## Mean nearest-neighbour distance, formation energy and band gap for a set of crystals that contain zirconium

The table below lists the mean nearest-neighbour distance, formation energy and band gap of 7 crystals that contain zirconium, which we calculate with revPBE in the unnamed plane-wave code. The formula fixes the mean atomic mass, so this column does not depend on the calculations.

```
crystal        structure  mean nearest-neighbour distance (Å)  mean atomic mass (u)  formation energy (eV/atom)  band gap (eV)
Zr3HfS8            P-4m2                                 2.56                  59.1                     -1.2487            0.9
Ba4Zr2SnPbO12     I4/mmm                                 2.29                  62.5                     -2.4368            0.8
BaZr2PbO6         P4/mmm                                 2.29                  62.3                     -2.7010            3.3
BaZrHfPbO6          Pmmm                                 2.28                  71.0                     -2.7221            3.3
SrZrO3            I4/mcm                                 2.22                  45.4                     -3.1172            3.6
Sr2ZrHfO6           I4/m                                 2.21                  54.1                     -3.1387            3.8
Zr3HfO8            P-4m2                                 2.08                  48.3                     -3.2101            4.1
```

Where the band gap is larger, the formation energy is mostly lower. Zr3HfS8 and Ba4Zr2SnPbO12 go against this tendency: Zr3HfS8 has the larger band gap (0.9 eV against 0.8 eV), yet its formation energy is higher (-1.2487 eV/atom against -2.4368 eV/atom). The band gap is largest for Zr3HfO8, at 4.1 eV, and smallest for Ba4Zr2SnPbO12, at 0.8 eV.

As is usual for revPBE, the calculated band gaps fall short of measured ones.